## Crystals that contain copper: minimum direct gaps

For 10 crystals that contain copper I calculated minimum direct gaps with r2SCAN. The runs were done in GPAW 26.7.0, and the results are in the table. Before these calculations, all crystal structures were relaxed with PBEsol. Mean atomic mass is fixed by composition and is listed for reference, not as a result.

```
crystal,structure,mean atomic mass (u),minimum direct gap (eV)
ScAlCu2O4,P-3m1,32.88,2.463
CuCNO,R3m,26.39,2.422
LiCuBr2,Pmn2_1,57.57,1.901
RbHfCu3Se4,P-43m,85.61,1.704
InCuO2,R-3m,52.59,1.230
InCuBr4,R-3m,83.00,1.170
CuBiPCl,Pmn2_1,84.74,0.945
Cu2O,Pn-3m,47.70,0.824
GaInCu2Te4,I-4,102.75,0.641
In2Cu2Te3S,C2,96.45,0.414
```

- Sorting by minimum direct gap roughly reverses the order by mean atomic mass, with a larger minimum direct gap usually meaning a lower mean atomic mass.
- RbHfCu3Se4 goes against this: its minimum direct gap is larger than that of Cu2O (1.704 eV against 0.824 eV), yet its mean atomic mass is higher (85.61 u against 47.70 u).
- Minimum direct gap ranges from 0.414 eV for In2Cu2Te3S to 2.463 eV for ScAlCu2O4.
- 4 of the crystals contain indium. Their mean minimum direct gap is 0.864 eV, compared with 1.710 eV for the rest.